### Computed maximum atomic spin moment and gap between filled and empty levels for a set of point defects in crystals that contain magnesium

Each row gives the calculated maximum atomic spin moment and gap between filled and empty levels for one of 13 point defects in crystals that contain magnesium. The calculations used mBJ, run in VASP 6.6.1. Relaxation of the structures was done separately, with PBEsol, before the present calculations.

```
crystal    crystal structure                                                                defect  max. spin moment of an atom (μB)  gap between filled and empty levels (eV)
MgF2                    Pa-3                                             O-doped, cell of 24 atoms                               0.8                                     6.999
MgH2                    Imma                             H vacancy (2-fold site), cell of 71 atoms                               0.1                                     4.502
Mg3B2O6                 Pnnm                                      H interstitial, cell of 45 atoms                               0.2                                     3.788
CaMgSi2O6               C2/c                                            Bi-doped, cell of 40 atoms                               0.4                                     1.929
Mg2ZnO3                 C2/m                                            Au-doped, cell of 36 atoms                               0.5                                     1.394
MgZnCd2O4                 Pm                                                              6.25% As                               0.4                                     1.161
MgZn2CdS4               Amm2                                            Bi-doped, cell of 32 atoms                               0.4                                     1.129
Mg2GeSnO6                 R3                                            Bi-doped, cell of 40 atoms                               0.2                                     0.909
Mg3ZnF8                 C2/m                                                              16.7% Na                               0.3                                     0.041
Mg8SeS7                 P3m1                                                               4.76% P                               0.4                                     0.000
Mg3ZnO4                 R-3m                                             N-doped, cell of 32 atoms                               0.5                                     0.000
MgCdTe2                 P3m1  Sb-doped, +1.6% biaxial strain in the (0001) plane, cell of 36 atoms                               0.2                                     0.000
MgO                rock salt                                            Bi-doped, cell of 32 atoms                               0.3                                     0.000
```

No clear relation between maximum atomic spin moment and gap between filled and empty levels is apparent in this table.